Computed mean nearest-neighbour distance and elastic constant C11 of crystals of space group P3m1

For 8 crystals of space group P3m1, the table gives the mean nearest-neighbour distance and elastic constant C11. These values come from calculations with PET-OMAD-S, carried out in UPET 0.3.1. The mean atomic mass in the table is taken from the formula rather than from the calculations.

| crystal | mean nearest-neighbour distance (Å) | mean atomic mass (u) | C11 (GPa) |
|---|---|---|---|
| B3SbAs2N2 | 1.769 | 41.51 | 142.6 |
| TiNb2CN2 | 2.158 | 45.62 | 461.7 |
| ZrNb3Mo2N6 | 2.196 | 53.82 | 481.9 |
| Zn2HgS3 | 2.349 | 71.25 | 104.3 |
| Si3Ge4Pb | 2.439 | 72.75 | 111.4 |
| Cu2AgRu | 2.569 | 84.01 | 265.9 |
| SiGe4Sn8Pb3 | 2.648 | 118.12 | 67.3 |
| SiSn2Pb | 2.674 | 118.18 | 64.5 |

No crystal in the table exceeds ZrNb3Mo2N6 in elastic constant C11, which reaches 481.9 GPa there, and none falls below SiSn2Pb, at 64.5 GPa. As a rule, though not a strict one, the crystals with a higher elastic constant C11 are those with a lower mean atomic mass. ZrNb3Mo2N6 does not fit this tendency: its elastic constant C11 is higher than that of B3SbAs2N2 (481.9 GPa against 142.6 GPa), yet its mean atomic mass is higher (53.82 u against 41.51 u). Among the crystals, 3 contain nitrogen. Their mean elastic constant C11 is 362.1 GPa, whereas that of the others is 122.7 GPa.